## Effective electron mass and band gap of crystals of space group P2_1/c

The following table covers 9 crystals of space group P2_1/c. Their effective electron mass and band gap are not measured values but results of PBE calculations that I carried out with SIESTA. All structures had first been relaxed using PBEsol. The column of mean atomic masses is derived from the formulas alone.

```
crystal    mean atomic mass (u)  electron mass (mₑ)  band gap (eV)
HfO2                       70.2                 1.3            4.0
La2ZrPbO6                  67.2                 0.7            1.1
La2CdSnO6                  60.5                 0.6            1.4
BaLa2ZrO6                  60.2                 0.7            2.5
LiLa2TaO6                  56.2                 2.2            3.9
SrLa2ZrO6                  55.3                 1.0            2.8
FeAsS                      54.3                 2.6            0.8
ZrO2                       41.1                 1.4            3.5
TiO2                       26.6                 1.9            2.2
```

- The band gap ranges from 0.8 eV for FeAsS to 4.0 eV for HfO2.
- I find no clear connection between the band gap and the mean atomic mass of these crystals.
- The series TiO2 2.2 eV, ZrO2 3.5 eV, HfO2 4.0 eV differs in one element only, taken from successive rows of one group. Along it, the band gap rises each time.

Calculations of this kind do not show whether all of these crystals can be made, and some of them exist only on paper.